### Work function, density of states near the Fermi level, surface energy and band gap in a set of films that contain oxygen

For 7 films that contain oxygen, the work function, density of states near the Fermi level, surface energy and band gap were calculated with PBE using the unnamed plane-wave code, and the results are given below.

| crystal | crystal structure | film | work function (eV) | DOS within 0.2 eV of the Fermi level (states/eV per atom) | surface energy (J/m²) | band gap (eV) |
|---|---|---|---|---|---|---|
| WO2(100) | rutile | 5.0 Å | 6.2 | 0.5 | 1.682 | 0.000 |
| CoPdO2(10-10) | R-3m | 6.6 Å | 5.0 | 0.7 | 1.785 | 0.000 |
| HfNbO4(100) | Pmmn | 3.6 Å | 3.4 | 0.2 | 0.689 | 0.000 |
| IrWO5(110) | Amm2 | 4.1 Å | 6.4 | 0.4 | 0.769 | 0.000 |
| Ba2PdO3(100) | Immm | 9.7 Å | 2.5 | 0.3 | 1.008 | 0.000 |
| NaLaNi2O4(010) | Amm2 | 9.1 Å | 3.0 | 0.4 | 0.774 | 0.000 |
| IrO2(110) | rutile | 6.4 Å | 6.0 | 0.7 | 1.412 | 0.000 |

The highest surface energy belongs to CoPdO2(10-10), at 1.785 J/m², while HfNbO4(100) has the lowest, at 0.689 J/m². The density of states near the Fermi level and the surface energy tend to rise together: a higher density of states near the Fermi level usually goes with a higher surface energy. The tendency does not hold for IrWO5(110) and Ba2PdO3(100). Although the density of states near the Fermi level of IrWO5(110) is higher (0.4 states/eV per atom against 0.3 states/eV per atom), its surface energy is lower (0.769 J/m² against 1.008 J/m²).